PET-OMat-S calculations in UPET 0.3.1 gave the substitution energy and distance to the site's neighbours listed here for 11 tin-doped crystals.

\begin{tabular}{lrrrr}
\hline
crystal & crystal structure & defect & substitution energy (eV) & mean distance to neighbours (Å) \\
\hline
Al2Pt & antifluorite & Sn-doped, cell of 48 atoms & 2.904 & 2.802 \\
Al3CuP2Se2 & P-4m2 & Sn-doped, cell of 32 atoms & 2.674 & 2.580 \\
Al4GaN5 & R3m & Sn-doped, cell of 40 atoms & 2.104 & 2.047 \\
NiS2 & Pa-3 & Sn-doped, cell of 24 atoms & 1.238 & 2.665 \\
AlGaIn2As2P2 & Fmm2 & Sn-doped, cell of 32 atoms & 1.186 & 2.618 \\
Si3Ge3As2P4 & – & Sn-doped, sheet, cell of 36 atoms & 1.072 & 2.684 \\
Ga2In5P7 & Imm2 & Sn-doped, cell of 28 atoms & 0.662 & 2.571 \\
AlGaSbAs & Pmm2 & Sn-doped, cell of 32 atoms & 0.635 & 2.761 \\
GaInSb2 & R3m & Sn-doped, cell of 28 atoms & 0.337 & 2.864 \\
In2O3 & R-3c & Sn-doped, cell of 30 atoms & 0.313 & 2.147 \\
GaBSb2 & R3m & Sn-doped, cell of 28 atoms & -0.150 & 2.466 \\
\hline
\end{tabular}

Of all entries, Sn-doped GaInSb2 has the largest distance to the site's neighbours (2.864 Å) and Sn-doped Al4GaN5 the smallest distance to the site's neighbours (2.047 Å). There is no clear link between substitution energy and distance to the site's neighbours here.

All defects are neutral. Their energies refer to atoms exchanged with the pure elements.